**Crystals of space group Cmcm that contain carbon compared by density and volume per atom**

The 7 crystals of space group Cmcm that contain carbon in this table are compared by density and volume per atom. The calculations used PBE and were run in VASP. Unlike the calculated properties, the mean atomic mass requires nothing beyond the formula.

<table>
<tr><th>crystal</th><th>density (g/cm³)</th><th>mean atomic mass (u)</th><th>volume per atom (Å³)</th></tr>
<tr><td>NdCdC</td><td>7.21</td><td>89.6</td><td>20.6</td></tr>
<tr><td>Nb3C5</td><td>5.09</td><td>42.3</td><td>13.8</td></tr>
<tr><td>Si2C</td><td>3.39</td><td>22.7</td><td>11.1</td></tr>
<tr><td>AlC</td><td>3.08</td><td>19.5</td><td>10.5</td></tr>
<tr><td>Si3C</td><td>2.83</td><td>24.1</td><td>14.1</td></tr>
<tr><td>LiSiC</td><td>2.49</td><td>15.7</td><td>10.5</td></tr>
<tr><td>Mg2C</td><td>2.27</td><td>20.2</td><td>14.8</td></tr>
</table>

With some exceptions, the crystals with higher mean atomic masses are also those with larger volumes per atom. Nb3C5 and Mg2C run against this tendency. Although the mean atomic mass of Nb3C5 is higher, 42.3 u as against 20.2 u, its volume per atom (13.8 Å³) is smaller than that of Mg2C (14.8 Å³). The 3 crystals that contain silicon have a mean volume per atom of 11.9 Å³. For the others the mean is 14.9 Å³.